# Gallium-doped crystals that contain germanium: calculated distance to the site's neighbours and change in volume per atom

In the table that follows, each of 10 gallium-doped crystals that contain germanium is listed with its distance to the site's neighbours and change in volume per atom, as calculated in the unnamed code with PBE.

```json
[
  {"crystal": "SiGeSnN4", "crystal structure": "P2_1/m", "defect": "Ga-doped, cell of 28 atoms", "mean distance to neighbours (Å)": 1.937, "change in volume (%)": -1.879},
  {"crystal": "SiGe4Sn3", "crystal structure": "P-43m", "defect": "Ga-doped, cell of 32 atoms", "mean distance to neighbours (Å)": 2.505, "change in volume (%)": -1.434},
  {"crystal": "GeC", "crystal structure": "Imm2", "defect": "Ga-doped, cell of 30 atoms", "mean distance to neighbours (Å)": 2.020, "change in volume (%)": -0.644},
  {"crystal": "SiGe4Sn", "crystal structure": "P3m1", "defect": "Ga-doped, cell of 24 atoms", "mean distance to neighbours (Å)": 2.494, "change in volume (%)": 0.231},
  {"crystal": "Zn2GeSnN4", "crystal structure": "Pc", "defect": "Ga-doped, cell of 32 atoms", "mean distance to neighbours (Å)": 1.958, "change in volume (%)": 0.235},
  {"crystal": "Ni2Pt2Si3Ge", "crystal structure": "P4mm", "defect": "Ga-doped, −2% biaxial strain in the (001) plane, cell of 32 atoms", "mean distance to neighbours (Å)": 2.660, "change in volume (%)": 0.338},
  {"crystal": "SiGe3", "crystal structure": "R-3m", "defect": "Ga-doped, +1% biaxial strain in the (0001) plane, cell of 32 atoms", "mean distance to neighbours (Å)": 2.470, "change in volume (%)": 0.344},
  {"crystal": "Co4SiGe3", "crystal structure": "R3", "defect": "Ga-doped, cell of 32 atoms", "mean distance to neighbours (Å)": 2.667, "change in volume (%)": 0.773},
  {"crystal": "NiPtSiGe", "crystal structure": "Pm", "defect": "Ga-doped, cell of 32 atoms", "mean distance to neighbours (Å)": 2.710, "change in volume (%)": 0.984},
  {"crystal": "Ge4SeS3", "crystal structure": "Cm", "defect": "Ga-doped, cell of 32 atoms", "mean distance to neighbours (Å)": 2.850, "change in volume (%)": 6.527}
]
```

There is a general tendency for the distance to the site's neighbours to be larger in crystals whose change in volume per atom is larger, even if not every pair follows it. Ga-doped Zn2GeSnN4 and Ga-doped SiGe4Sn3 go against this tendency. Ga-doped Zn2GeSnN4 has the larger change in volume per atom (0.235 % against -1.434 %), yet its distance to the site's neighbours is smaller: 1.958 Å against 2.505 Å.

Although the change in volume per atom of Ga-doped SiGe4Sn (0.231 %) is close to that of Ga-doped Zn2GeSnN4 (0.235 %), the two crystals differ clearly in distance to the site's neighbours, with 2.494 Å and 1.958 Å. The distance to the site's neighbours is largest for Ga-doped Ge4SeS3, at 2.850 Å, and smallest for Ga-doped SiGeSnN4, at 1.937 Å.